Crystals that contain phosphorus: calculated density, mean nearest-neighbour distance and formation energy

We calculated the density, mean nearest-neighbour distance and formation energy for 15 crystals that contain phosphorus and collected the results in the table below. The method was LDA, and the program was VASP 6.6.1. The mean atomic mass depended only on the formula, so it was not part of the calculated results.

```json
[
  {"crystal": "YZn3As2P", "structure": "P-6m2", "mean atomic mass (u)": 66.55, "density (g/cm³)": 4.503, "mean nearest-neighbour distance (Å)": 2.367, "formation energy (eV/atom)": -0.295},
  {"crystal": "Ta2Nb2AsP3", "structure": "C2", "mean atomic mass (u)": 89.44, "density (g/cm³)": 9.455, "mean nearest-neighbour distance (Å)": 2.513, "formation energy (eV/atom)": -0.969},
  {"crystal": "Mg4P2Se", "structure": "P4/mmm", "mean atomic mass (u)": 34.02, "density (g/cm³)": 2.736, "mean nearest-neighbour distance (Å)": 2.601, "formation energy (eV/atom)": -0.542},
  {"crystal": "Ga4B2Sb3P3", "structure": "P1", "mean atomic mass (u)": 63.23, "density (g/cm³)": 5.327, "mean nearest-neighbour distance (Å)": 2.191, "formation energy (eV/atom)": -0.029},
  {"crystal": "Al2Ga3As2P3", "structure": "Cm", "mean atomic mass (u)": 50.59, "density (g/cm³)": 4.048, "mean nearest-neighbour distance (Å)": 2.360, "formation energy (eV/atom)": -0.433},
  {"crystal": "Al2In2As3P", "structure": "R3m", "mean atomic mass (u)": 67.42, "density (g/cm³)": 4.615, "mean nearest-neighbour distance (Å)": 2.474, "formation energy (eV/atom)": -0.323},
  {"crystal": "Zr4Bi5P3", "structure": "Pm", "mean atomic mass (u)": 125.23, "density (g/cm³)": 8.907, "mean nearest-neighbour distance (Å)": 2.780, "formation energy (eV/atom)": -0.547},
  {"crystal": "NaMgP", "structure": "P6_3mc", "mean atomic mass (u)": 26.09, "density (g/cm³)": 1.843, "mean nearest-neighbour distance (Å)": 2.611, "formation energy (eV/atom)": -0.473},
  {"crystal": "AlInAsP", "structure": "Pm", "mean atomic mass (u)": 61.92, "density (g/cm³)": 4.359, "mean nearest-neighbour distance (Å)": 2.431, "formation energy (eV/atom)": -0.346},
  {"crystal": "Li2PCl5", "structure": "I4/m", "mean atomic mass (u)": 27.76, "density (g/cm³)": 2.408, "mean nearest-neighbour distance (Å)": 2.317, "formation energy (eV/atom)": -1.225},
  {"crystal": "B4Sb2AsP", "structure": "R3m", "mean atomic mass (u)": 49.08, "density (g/cm³)": 5.440, "mean nearest-neighbour distance (Å)": 2.060, "formation energy (eV/atom)": 0.192},
  {"crystal": "AlBPN", "structure": "R3m", "mean atomic mass (u)": 20.69, "density (g/cm³)": 3.053, "mean nearest-neighbour distance (Å)": 1.755, "formation energy (eV/atom)": -0.935},
  {"crystal": "Ga5InAs3P3", "structure": "P3m1", "mean atomic mass (u)": 65.09, "density (g/cm³)": 4.993, "mean nearest-neighbour distance (Å)": 2.386, "formation energy (eV/atom)": -0.299},
  {"crystal": "LaZn3As2P", "structure": "P-6m2", "mean atomic mass (u)": 73.70, "density (g/cm³)": 4.576, "mean nearest-neighbour distance (Å)": 2.388, "formation energy (eV/atom)": -0.222},
  {"crystal": "BaCuP", "structure": "P6_3/mmc", "mean atomic mass (u)": 77.28, "density (g/cm³)": 5.809, "mean nearest-neighbour distance (Å)": 2.670, "formation energy (eV/atom)": -0.774}
]
```

Next we compared the mean atomic mass with the density. Crystals with a higher mean atomic mass mostly had a higher density as well, though not in every case. Not all crystals followed this. Compared with B4Sb2AsP, YZn3As2P had a higher mean atomic mass, 66.55 u against 49.08 u, and still a lower density, 4.503 g/cm³ against 5.440 g/cm³. At first it may seem odd that YZn3As2P was less dense than B4Sb2AsP while having heavier atoms. The explanation was the space each atom occupied, 24.5 Å³ for YZn3As2P against 15.0 Å³ for B4Sb2AsP. Density is mean atomic mass divided by volume per atom, and here the volume won. Of all the crystals, Ta2Nb2AsP3 had the highest density (9.455 g/cm³), while NaMgP had the lowest (1.843 g/cm³).